A table of distance to the site's neighbours and change in volume per atom for point defects in crystals that contain antimony

Below are the distance to the site's neighbours and change in volume per atom of 10 point defects in crystals that contain antimony. None of these numbers comes from experiment. They were all calculated in UPET 0.3.1 at the PET-MAD-S 1.6 level.

\begin{tabular}{lrrrr}
\hline
crystal & crystal structure & defect & mean distance to neighbours (Å) & change in volume (\%) \\
\hline
Rb2SbCl6 & Fm-3m & Br-doped, cell of 36 atoms & 2.8230 & 2.741 \\
Ga6InSb5As2 & R3m & 16.7\% Cd & 2.7724 & 1.859 \\
Al3Ga3SbAs3P2 & P31m & Sn-doped, cell of 36 atoms & 2.6065 & 1.355 \\
Al4Sb3As & Amm2 & Cd-doped, cell of 32 atoms & 2.7350 & 0.863 \\
Ga7Sb4As3 & Cm & 3.57\% Ge & 2.5558 & 0.296 \\
Al2Ga2Sb3P & Pm & 8.33\% Sn & 2.6183 & 0.044 \\
GaInSb2 & R3m & Hg-doped, cell of 28 atoms & 2.7639 & -0.504 \\
GaIn2Sb2As & Pmn2\_1 & P-doped, cell of 24 atoms & 2.5572 & -0.884 \\
GeSb2Te4 & R-3m & Li-doped, cell of 28 atoms & 2.9295 & -0.887 \\
Nb3Sb & Pm-3n & As-doped, cell of 32 atoms & 2.8921 & -1.117 \\
\hline
\end{tabular}

In this table, knowing the distance to the site's neighbours of a crystal tells you little about its change in volume per atom. The two are not clearly linked. Ga6InSb5As2 with 16.7% Cd and Hg-doped GaInSb2 have nearly equal distance to the site's neighbours, 2.7724 Å and 2.7639 Å. Yet for Ga6InSb5As2 with 16.7% Cd the change in volume per atom is 1.859 %, and for Hg-doped GaInSb2 it is -0.504 %.